Calculated density, lattice parameter c and mean nearest-neighbour distance of crystals of space group Cc that contain antimony

For 6 crystals of space group Cc that contain antimony, the table gives the density, lattice parameter c and mean nearest-neighbour distance as calculated with PET-OMat-S+D3(BJ) in UPET.

```
crystal      density (g/cm³)   c (Å)  mean nearest-neighbour distance (Å)
TaNbSb2                 10.3  6.6321                                 2.77
Ga4BiSb3                 6.0  8.4006                                 2.66
GaIn2Sb3                 5.6  8.6810                                 2.71
BaSbCl                   4.4  9.7011                                 2.93
Sc2Al2GaSb5              4.4  7.5664                                 2.69
BiSbSe3                  7.0  7.3522                                 2.71
```

- Of the crystals listed, BaSbCl has the largest lattice parameter c, at 9.7011 Å, and TaNbSb2 the smallest lattice parameter c, at 6.6321 Å.
- Crystals with a larger lattice parameter c tend to have a lower density.
- An exception is GaIn2Sb3: its lattice parameter c is larger than that of Sc2Al2GaSb5 (8.6810 Å against 7.5664 Å), yet its density is higher (5.6 g/cm³ against 4.4 g/cm³).